Crystals of space group Pm: calculated band gaps

The band gaps given here for 6 crystals of space group Pm were obtained by calculation, with r2SCAN as the method and the unnamed code as the code. These calculations start from structures relaxed in a preceding step with PBE. No calculation is needed for the mean atomic mass, since it follows from the formula alone.

```
crystal,band gap (eV),mean atomic mass (u)
Pt2Ru2Si3Ge,0.000,94
TiNb3Ru5Mo,0.000,93
Al3Ga2InTe4S4,0.000,70
ZrHfSi2O8,4.735,38
TiV4RuW2O20,0.182,37
ZrSi5N8,3.039,25
```

A mean band gap of 2.591 eV is found for the 3 crystals that contain silicon, and one of 0.061 eV for the remaining crystals. Across the table, crystals with a higher mean atomic mass mostly have a smaller band gap, although the link is not strict. A counterexample appears with ZrHfSi2O8 and TiV4RuW2O20: with 38 u against 37 u, ZrHfSi2O8 has the higher mean atomic mass, and still its band gap is larger, at 4.735 eV compared with 0.182 eV.